**Results for sheets that contain tin: ionisation energy and electron affinity**

Here are the ionisation energy and electron affinity of 13 sheets that contain tin. None of these values is taken from experiment: each comes from my own LDA calculation in CP2K.

```
crystal             form  ionisation energy (eV)  electron affinity (eV)
SnF4            2 layers                   11.26                     7.5
ZrSnS4      single layer                    6.64                     6.6
Sn3Se2S4    single layer                    6.59                     5.4
SnS2            4 layers                    6.55                     5.4
SnSeS       single layer                    6.29                     5.5
Sn2Se3S     single layer                    6.22                     5.5
ZrTiSn2Se8  single layer                    5.93                     5.6
GeSn2Se6    single layer                    5.91                     5.6
GeSnSe4     single layer                    5.85                     5.7
SnPbO2      single layer                    5.05                     2.5
SnBiSbTe4       2 layers                    4.94                     4.5
Sn2SeS      single layer                    4.55                     3.6
SnO             3 layers                    4.55                     4.3
```

Crystals with a larger electron affinity mostly have a higher ionisation energy as well. Not every pair follows this. For GeSnSe4 the electron affinity is 5.7 eV and for Sn3Se2S4 it is 5.4 eV, so GeSnSe4 has the larger electron affinity, yet the ionisation energy of GeSnSe4, 5.85 eV, is lower than that of Sn3Se2S4, 6.59 eV.